Crystals of space group P-1 that contain oxygen: maximum atomic spin moments

Below are maximum atomic spin moments of 10 crystals of space group P-1 that contain oxygen. None of the values is measured. They were computed in VASP 6.6.1 with r2SCAN. The geometries are PBE+U-relaxed. Unlike the other columns, the mean atomic mass is taken from the formula.

| crystal | mean atomic mass (u) | max. spin moment of an atom (μB) |
|---|---|---|
| VMn2SbO6 | 37.86 | 4.5 |
| Rb4MnO3 | 55.60 | 4.3 |
| SrFe2P4O14 | 26.06 | 4.2 |
| Fe3SeO6 | 34.25 | 3.7 |
| K2Fe3Ge5O14 | 34.70 | 3.7 |
| Cs4FeO3 | 79.44 | 3.5 |
| Ca5Co3Ge4O16 | 32.99 | 2.7 |
| Co3TeO6 | 40.04 | 2.7 |
| La4Ti2VO12 | 47.07 | 0.9 |
| Ca2TiVO6 | 27.50 | 0.9 |

There is no clear pattern between the mean atomic mass and the maximum atomic spin moment in this data. Of the crystals listed, 3 contain vanadium. On average, their maximum atomic spin moment is 2.1 μB. For the others it is 3.5 μB.